**Films with (010) faces: electron affinity, minimum direct gap and ionisation energy**

The electron affinity, minimum direct gap and ionisation energy shown for the following 8 films with (010) faces were obtained by calculation, with PBE+D3 as the method and GPAW as the code. These calculations start from structures that had already been relaxed with PBEsol.

| crystal | crystal structure | film | electron affinity (eV) | minimum direct gap (eV) | ionisation energy (eV) |
|---|---|---|---|---|---|
| GaInN2(010) | Pmc2_1 | 17.5 Å | 4.6 | 0.55 | 5.123 |
| BiSbTe2Se(010) | Cm | 8.5 Å | 4.0 | 0.58 | 4.464 |
| AlGaInSb3(010) | Cm | 13.3 Å | 3.7 | 0.87 | 4.444 |
| Al3Ga2As3P2(010) | Cm | 7.9 Å | 4.2 | 1.45 | 5.372 |
| Cd3TeSeS(010) | Cm | 8.7 Å | 4.1 | 1.53 | 5.620 |
| GeTe2O6(010) | P2_1/c | 13.8 Å | 4.0 | 2.43 | 6.438 |
| AlGaPN(010) | Cm | 3.5 Å | 3.1 | 2.87 | 5.790 |
| Li2AlGaO4(010) | C2/m | 5.7 Å | 3.0 | 3.09 | 6.109 |

Crystals with a larger minimum direct gap tend to have a higher ionisation energy as well. Compare AlGaInSb3(010) with GaInN2(010): the minimum direct gap is 0.87 eV for AlGaInSb3(010) and 0.55 eV for GaInN2(010), so AlGaInSb3(010) has the larger minimum direct gap. Its ionisation energy, however, is lower, 4.444 eV against 5.123 eV. At 3.09 eV, the minimum direct gap of Li2AlGaO4(010) is the largest in the set. At the other end is GaInN2(010), with 0.55 eV.